The following table contains the calculated density of states near the Fermi level and net spin moment per atom for 12 crystals that contain manganese. All values were obtained with PBEsol in VASP 6.6.1. The geometries used here were taken from earlier relaxations with PBE. These calculations did not establish whether every crystal listed can be synthesised. Some are known only as hypothetical structures.

| crystal | structure | DOS within 0.2 eV of the Fermi level (states/eV per atom) | net moment per atom (μB) |
|---|---|---|---|
| MnNi3 | Pmmm | 1.24 | 1.3 |
| MnFePd6 | Fm-3m | 0.85 | 1.1 |
| MnFe4Co2 | Fmm2 | 1.05 | 2.0 |
| Mn2CdSb | P-6m2 | 0.89 | 1.8 |
| Mn3Fe2Ni5 | P4/mmm | 0.97 | 2.0 |
| MnFe3Ni4 | I4/mmm | 0.94 | 1.7 |
| Mn3Ni3BiP2 | P-6 | 0.75 | 1.0 |
| Mn2AlP | P2_1 | 0.61 | 0.5 |
| MnAlNiSn | F-43m | 0.69 | 0.9 |
| Mn3Pt3SbP2 | P-6 | 0.50 | 1.2 |
| MnSi | P2_13 | 0.66 | 0.5 |
| MnFeCoPt | Amm2 | 0.81 | 2.2 |

The density of states near the Fermi level tended to be higher where the net spin moment per atom was larger, with some exceptions. For MnFeCoPt and MnNi3, the relation was reversed: MnFeCoPt had the larger net spin moment per atom (2.2 μB, compared with 1.3 μB), yet its density of states near the Fermi level (0.81 states/eV per atom) was lower than that of MnNi3 (1.24 states/eV per atom).

Mn3Pt3SbP2 and MnAlNiSn also ran counter to the tendency, in that Mn3Pt3SbP2 had a larger net spin moment per atom than MnAlNiSn (1.2 μB and 0.9 μB, respectively) but a density of states near the Fermi level that was lower (0.50 states/eV per atom compared with 0.69 states/eV per atom). Averaged over the 5 crystals that contain iron, the net spin moment per atom was 1.8 μB, whereas the average over the rest was 1.0 μB.